For 8 crystals of space group F-43m, the Fermi velocity and mean nearest-neighbour distance shown below come from calculations with r2SCAN, run in VASP 6.6.1.

```
crystal   mean Fermi velocity (×10⁵ m/s)  mean nearest-neighbour distance (Å)
MnNiRhSi                            4.02                                2.528
MnNiRhGe                            3.79                                2.570
MnNiRhSn                            4.20                                2.672
HfInFeCo                            1.98                                2.673
MnNiRhPb                            3.94                                2.721
Zn2AuGe                             9.99                                2.791
Ag2AuSn                            10.86                                2.917
Mg2ZnTl                            12.84                                3.020
```

As a rule, mean nearest-neighbour distance and Fermi velocity rise together in this table. The tendency has exceptions, among them HfInFeCo and MnNiRhSi. Although the mean nearest-neighbour distance of HfInFeCo is larger, at 2.673 Å against 2.528 Å, its Fermi velocity is lower: 1.98 ×10⁵ m/s against 4.02 ×10⁵ m/s. Split the table in two. The 4 crystals that contain nickel average 3.99 ×10⁵ m/s in Fermi velocity, the remainder 8.92 ×10⁵ m/s.

Whether all of these crystals can be made is a question such calculations do not answer, and a few exist only on paper.